**The mean nearest-neighbour distance and band gap of crystals that contain oxygen**

We calculated the mean nearest-neighbour distance and band gap of 16 crystals that contain oxygen using PBE+U as implemented in SIESTA. The table below collects the values. No calculation was needed for the mean atomic mass, which followed from each formula.

```
crystal     structure  mean nearest-neighbour distance (Å)  mean atomic mass (u)  band gap (eV)
TiSiO4           Cmcm                                 1.69                    23           1.98
TiSiO4             C2                                 1.72                    23           3.84
Mg2CrSeO8        Amm2                                 1.75                    26           2.60
Na3LiVInO6         P1                                 1.95                    28           2.61
Ti2GeO6          C222                                 1.80                    29           3.72
ZrTi3O8          C222                                 1.99                    30           2.57
HfTi3O8          Imm2                                 1.99                    38           2.31
ZrHfTi2O8          P2                                 1.99                    41           2.98
BaSrTi2O6       Fm-3m                                 2.17                    42           2.15
BaSrZrTiO6       Pmmm                                 2.20                    46           2.50
SrCaSn2O6        Imm2                                 2.17                    46           1.52
BaTiO3           Amm2                                 2.13                    47           2.09
TaNbO5           Cmcm                                 1.92                    51           1.19
ZrHf2TiO8        C222                                 2.04                    52           3.16
BaSrSnPbO6       P3m1                                 2.24                    65           1.42
HfTiPb2O6       Fm-3m                                 2.18                    74           2.53
```

Crystals with a larger mean nearest-neighbour distance mostly had a higher mean atomic mass as well. One exception was BaSrTi2O6 compared with TaNbO5. Its mean nearest-neighbour distance was larger, at 2.17 Å versus 1.92 Å, but its mean atomic mass, at 42 u, was lower than the 51 u of TaNbO5. A similar departure appeared when BaSrZrTiO6 was set beside ZrHf2TiO8. Although the mean nearest-neighbour distance of BaSrZrTiO6 was larger, at 2.20 Å to 2.04 Å, its mean atomic mass was lower, at 46 u against 52 u. Similar mean nearest-neighbour distances did not mean similar mean atomic masses: SrCaSn2O6 and HfTiPb2O6 had 2.17 Å and 2.18 Å, but 46 u and 74 u. The largest mean nearest-neighbour distance belonged to BaSrSnPbO6 (2.24 Å), the smallest to TiSiO4 (Cmcm) (1.69 Å).